The following table reports calculated values of the maximum atomic spin moment and density of states near the Fermi level for 13 point defects in crystals that contain chromium, obtained at the r2SCAN level in VASP 6.6.1. Structural relaxation preceded the calculations and was performed with PBEsol.

| crystal | crystal structure | defect | max. spin moment of an atom (μB) | DOS within 0.4 eV of the Fermi level (states/eV per atom) |
|---|---|---|---|---|
| CrAl2FeCo4 | R-3m | 25% Cd | 2.884 | 0.8 |
| CrIr3 | Cu3Au type | Pt-doped, cell of 32 atoms | 2.427 | 0.7 |
| MnCrAs | P4/nmm | Mg-doped, cell of 24 atoms | 3.574 | 0.6 |
| CrSb2 | I4/mcm | Li interstitial, cell of 25 atoms | 3.102 | 0.5 |
| MnCrSb2 | Pnnm | 25% V | 3.577 | 0.4 |
| CrW2MoN4 | P-3m1 | W vacancy, cell of 31 atoms | 2.720 | 0.4 |
| Ti2CrN3 | P-3m1 | Nb-doped, cell of 24 atoms | 2.513 | 0.4 |
| TaCrC2 | R-3m | 25% Mn | 2.692 | 0.3 |
| CrO2 | rutile | 12.5% Fe | 2.205 | 0.3 |
| TaCr3Ag2S8 | R-3m | Ag-on-S antisite (next to 1 Ag and 3 Cr), cell of 28 atoms | 3.016 | 0.2 |
| VCr2O4 | spinel | V vacancy, cell of 27 atoms | 3.020 | 0.2 |
| Cr4InCuSe8 | F-43m | As-doped, cell of 28 atoms | 3.124 | 0.1 |
| Cr2CoO4 | spinel | Mg-doped, cell of 28 atoms | 2.917 | 0.0 |

Knowing the maximum atomic spin moment of a crystal in this set says little about its density of states near the Fermi level, since the two vary without any evident pattern. The comparison of CrAl2FeCo4 with 25% Cd and Mg-doped Cr2CoO4 is instructive: their maximum atomic spin moments, 2.884 μB and 2.917 μB, nearly coincide, yet their densities of states near the Fermi level of 0.8 states/eV per atom and 0.0 states/eV per atom are clearly apart. Of the crystals in the table, MnCrSb2 with 25% V has the largest maximum atomic spin moment, at 3.577 μB, while CrO2 with 12.5% Fe has the smallest, at 2.205 μB.